Below are the formation energy and mean nearest-neighbour distance for 6 crystals that contain niobium, calculated with LDA as implemented in VASP. The mean atomic mass given in the table is derived from the formula alone.

| crystal | mean atomic mass (u) | formation energy (eV/atom) | mean nearest-neighbour distance (Å) |
|---|---|---|---|
| TaNbWMo3 (Cmm2) | 124.3 | -0.0785 | 2.7138 |
| ScTi6Nb (P-6m2) | 53.1 | 0.0575 | 2.8368 |
| Sr2LaNbO6 (P4/mmm) | 50.3 | -3.0522 | 2.2234 |
| SrNb2SnO6 (P4/mmm) | 48.8 | -2.7822 | 2.1602 |
| NbAl6Co (C2/m) | 39.2 | -0.2773 | 2.6075 |
| NaNbO3 (R3c) | 32.8 | -2.8819 | 1.9839 |

ScTi6Nb has the highest formation energy in the table at 0.0575 eV/atom, while Sr2LaNbO6 has the lowest at -3.0522 eV/atom. As a rough rule in this table, the formation energy is higher for crystals whose mean nearest-neighbour distance is larger, although not every pair follows it.

One pair that goes against the trend is Sr2LaNbO6 and SrNb2SnO6. The mean nearest-neighbour distance is 2.2234 Å for Sr2LaNbO6 and 2.1602 Å for SrNb2SnO6, while the formation energy is -3.0522 eV/atom and -2.7822 eV/atom, so the formation energy of Sr2LaNbO6 is lower despite its larger mean nearest-neighbour distance. Splitting the table, the 3 crystals that contain oxygen come to a mean formation energy of -2.9054 eV/atom, and the others to -0.0994 eV/atom.